On the transverse speed of sound and volume per atom of crystals that contain silicon

This section records the transverse speed of sound and volume per atom calculated for 11 crystals that contain silicon. All values came from PET-MAD-S 1.6 calculations carried out in UPET 0.3.1.

```
crystal              transverse speed of sound (km/s)  volume per atom (Å³)
Cd2Cu4Si2TeSe7 (Cm)                              1.87                23.509
K3AuSi4 (Pmmn)                                   1.95                29.098
LaZn3Si2 (P6/mmm)                                2.16                18.119
AgSi4 (Fmmm)                                     2.52                17.861
SrSi2 (P4_332)                                   2.72                23.250
HfTiWMoSi4 (Pmm2)                                2.84                15.432
Zr2SiN4 (I-42d)                                  4.09                12.577
Si11Sn (P3m1)                                    4.23                21.268
TaNbW2Si8 (P-1)                                  4.24                13.856
Si4SnC5 (I-4)                                    6.11                11.364
Si5C7 (Pm)                                       7.56                 9.332
```

The volume per atom ranged from 9.332 Å³ for Si5C7 to 29.098 Å³ for K3AuSi4. The transverse speed of sound and the volume per atom generally moved in opposite directions: a higher transverse speed of sound mostly went with a smaller volume per atom. One exception was SrSi2, whose transverse speed of sound of 2.72 km/s was higher than the 2.16 km/s of LaZn3Si2, while its volume per atom, 23.250 Å³, was larger than that of LaZn3Si2, 18.119 Å³. Whether every one of these crystals could be synthesised was not addressed by the calculations. Some were known only as hypothetical structures.